In the table, 7 crystals of space group P6/mmm that contain boron are given with their density and lattice parameter c, which were obtained from PBE calculations in Quantum ESPRESSO. Slightly larger volumes than measured are typical for PBE, so the densities listed here are likely slightly too low.

| crystal | density (g/cm³) | c (Å) |
|---|---|---|
| LaRh3B2 | 9.390 | 3.16 |
| ZrRh3B2 | 9.147 | 3.06 |
| ScB2 | 3.673 | 3.52 |
| LaIr3B2 | 14.535 | 3.13 |
| Y3ZrB8 | 5.302 | 3.76 |
| YZr3B8 | 5.821 | 3.61 |
| HfCo3B2 | 10.198 | 3.06 |

When the crystals are compared by density, those with the higher values are mostly found to have a smaller lattice parameter c. This does not hold for every pair. LaIr3B2 has a higher density than ZrRh3B2 (14.535 g/cm³ against 9.147 g/cm³), but a larger lattice parameter c (3.13 Å against 3.06 Å). Averaged over the 3 crystals that contain zirconium, the lattice parameter c is 3.48 Å. For the remaining crystals, the average is 3.22 Å.